# Calculated densities of states near the Fermi level of crystals that contain rhodium

The following table contains calculated densities of states near the Fermi level for 6 crystals that contain rhodium. The calculations used MS2 as implemented in VASP. These calculations used structures relaxed in advance with r2SCAN. The mean atomic mass is not a result of the calculations. It follows from the chemical formula.

| crystal | structure | mean atomic mass (u) | DOS within 0.2 eV of the Fermi level (states/eV per atom) |
|---|---|---|---|
| BaRh2B2 | I4/mmm | 72.95 | 0.24 |
| Al6Cu2Rh | P2/m | 43.54 | 0.31 |
| LaRhGe3 | I4mm | 91.94 | 0.33 |
| BaRh2As2 | I4/mmm | 98.60 | 0.58 |
| Rh2W | Cmcm | 129.89 | 0.80 |
| PdRh2 | Immm | 104.08 | 1.60 |

The density of states near the Fermi level is highest for PdRh2, at 1.60 states/eV per atom, and lowest for BaRh2B2, at 0.24 states/eV per atom. In general, the mean atomic mass is higher where the density of states near the Fermi level is higher. Al6Cu2Rh departs from this tendency: its density of states near the Fermi level is higher than that of BaRh2B2 (0.31 states/eV per atom against 0.24 states/eV per atom), yet its mean atomic mass is lower (43.54 u against 72.95 u).